**Crystals of space group P-6m2: density of states near the Fermi level and lattice parameter c**

Below are density of states near the Fermi level and lattice parameter c of 6 crystals of space group P-6m2. None of the values is measured. They were computed in tblite with GFN1-xTB.

| crystal | DOS within 0.2 eV of the Fermi level (states/eV per atom) | c (Å) |
|---|---|---|
| Ti3SeS2 | 2.5 | 10.265 |
| NbMoS4 | 0.7 | 11.184 |
| TiMoSe2S2 | 0.5 | 11.405 |
| ZrWSe4 | 0.2 | 11.982 |
| FeB3N4 | 0.1 | 13.347 |
| GeC7 | 0.1 | 13.685 |

A mean density of states near the Fermi level of 1.2 states/eV per atom holds for the 3 crystals that contain sulfur. The remaining ones average 0.1 states/eV per atom. Sorting by density of states near the Fermi level roughly reverses the order by lattice parameter c. The crystals with a higher density of states near the Fermi level mostly show a smaller lattice parameter c.